The maximum shift of a host atom, outward shift of the neighbours and maximum gap near the Fermi level of nitrogen vacancies in crystals that contain nitrogen

Using r2SCAN as implemented in VASP 6.6.1, the maximum shift of a host atom, outward shift of the neighbours and maximum gap near the Fermi level were computed for 14 nitrogen vacancies in crystals that contain nitrogen. The table summarizes these values.

| crystal | crystal structure | defect | max. shift of a host atom (Å) | mean outward shift of neighbours (Å) | max. gap near the Fermi level (eV) |
|---|---|---|---|---|---|
| Y2ScInN4 | I-4m2 | N vacancy (next to 2 In, 1 Sc and 3 Y), cell of 31 atoms | 0.14 | 0.03 | 0.212 |
| Y2Sc2AlN5 | Cm | N vacancy (next to 1 Al), cell of 29 atoms | 0.11 | 0.11 | 0.450 |
| YScN2 | Pmmn | N vacancy (next to 4 Sc and 2 Y), cell of 31 atoms | 0.12 | 0.09 | 0.500 |
| YN | rock salt | N vacancy, cell of 31 atoms | 0.08 | 0.08 | 0.507 |
| YScAlN3 | Cm | N vacancy (next to 3 Al, 2 Sc and 1 Y), cell of 23 atoms | 0.16 | 0.08 | 0.590 |
| YSc4N5 | C2/m | N vacancy (next to 5 Sc and 1 Y), cell of 29 atoms | 0.10 | 0.08 | 0.655 |
| YSc2InN4 | P2/m | N vacancy (next to 2 In, 3 Sc and 1 Y), cell of 31 atoms | 0.14 | 0.04 | 0.730 |
| ScAlN2 | P4/mmm | N vacancy (next to 4 Al and 2 Sc), cell of 31 atoms | 0.25 | 0.07 | 0.733 |
| Zr3Sn3N8 | R-3m | N vacancy (next to 3 Sn and 1 Zr), cell of 27 atoms | 0.08 | -0.03 | 0.825 |
| Sc2AlInN4 | Pmm2 | N vacancy (site 1 of 4), cell of 31 atoms | 0.37 | 0.02 | 1.181 |
| Si2GeN4 | P1 | N vacancy (site 8 of 16), cell of 27 atoms | 0.41 | -0.08 | 1.855 |
| GaAlN2 | P3m1 | N vacancy (next to 1 Al and 3 Ga), cell of 31 atoms | 0.09 | -0.06 | 2.098 |
| ScAl3N4 | Pm-3m | N vacancy (next to 6 Al), cell of 31 atoms | 0.07 | 0.07 | 2.586 |
| Al5GaN6 | P31m | N vacancy (site 2 of 3), cell of 35 atoms | 0.06 | -0.03 | 2.682 |

The maximum gap near the Fermi level ranges from 0.212 eV for the N vacancy in Y2ScInN4 to 2.682 eV for the N vacancy in Al5GaN6. A larger maximum gap near the Fermi level usually goes together with a smaller outward shift of the neighbours in this table.

A case that does not fit is that of the N vacancy in YSc4N5 and the N vacancy in Y2ScInN4. The maximum gap near the Fermi level is 0.655 eV for the N vacancy in YSc4N5 and 0.212 eV for the N vacancy in Y2ScInN4, and the outward shift of the neighbours is 0.08 Å and 0.03 Å, so the crystal with the larger maximum gap near the Fermi level here has the larger outward shift of the neighbours. The 7 crystals that contain yttrium have a mean maximum gap near the Fermi level of 0.521 eV, compared with 1.709 eV for the others.